The density of states near the Fermi level, mean nearest-neighbour distance and Fermi velocity of crystals that contain tungsten from calculation

Each row of the table is one of 10 crystals that contain tungsten. The columns give the density of states near the Fermi level, mean nearest-neighbour distance and Fermi velocity. All entries were obtained with LDA in SIESTA.

```
crystal  structure  DOS within 0.2 eV of the Fermi level (states/eV per atom)  mean nearest-neighbour distance (Å)  mean Fermi velocity (×10⁵ m/s)
Ta2OsW     Heusler                                                      0.269                                 2.74                             5.2
WClO2       P4/mmm                                                      0.304                                 2.00                             6.9
WB            Cmcm                                                      0.389                                 2.08                             6.8
WMo         P2_1/m                                                      0.538                                 2.70                             7.5
NbW          Fd-3m                                                      0.579                                 2.76                             8.2
Co2WMo        Cmmm                                                      0.599                                 2.58                             4.9
WS3      ReO3 type                                                      0.616                                 2.31                             5.7
TaW      CsCl type                                                      0.629                                 2.76                             7.7
WN        wurtzite                                                      0.647                                 1.98                             4.1
TaWN2         P3m1                                                      0.722                                 1.96                             2.9
```

The Fermi velocity and the mean nearest-neighbour distance tend to rise together. This holds for most, though not necessarily all, entries. WClO2 does not fit this pattern when set beside Ta2OsW. Its Fermi velocity is higher, 6.9 ×10⁵ m/s against 5.2 ×10⁵ m/s. Its mean nearest-neighbour distance is smaller, 2.00 Å against 2.74 Å.